### Crystals that contain vanadium: density of states near the Fermi level and maximum atomic spin moment

For 10 crystals that contain vanadium, LDA calculations in the unnamed code yield the density of states near the Fermi level and maximum atomic spin moment shown in the table.

| crystal | structure | DOS within 0.2 eV of the Fermi level (states/eV per atom) | max. spin moment of an atom (μB) |
|---|---|---|---|
| V3Co2NiSi3 | P3m1 | 0.52 | 0.00 |
| SrVO3 | cubic perovskite | 0.30 | 0.22 |
| YV2CoH6 | Amm2 | 0.50 | 0.37 |
| BaVS3 | P6_3/mmc | 0.73 | 0.41 |
| TiVO4 | Cmmm | 0.48 | 0.67 |
| HfVO4 | P-4m2 | 0.31 | 0.82 |
| TiVO3 | R3c | 0.54 | 0.85 |
| V3Fe3Co2 | P-4m2 | 1.13 | 2.02 |
| VFe3N | P4/mmm | 1.01 | 2.19 |
| ErV2CoH6 | Amm2 | 1.41 | 2.48 |

The maximum atomic spin moment ranges from 0.00 μB for V3Co2NiSi3 up to 2.48 μB for ErV2CoH6. A higher density of states near the Fermi level usually goes with a larger maximum atomic spin moment in this set. Compare V3Co2NiSi3 and HfVO4. The density of states near the Fermi level of V3Co2NiSi3 is higher, 0.52 states/eV per atom against 0.31 states/eV per atom, yet its maximum atomic spin moment of 0.00 μB is smaller than the 0.82 μB of HfVO4.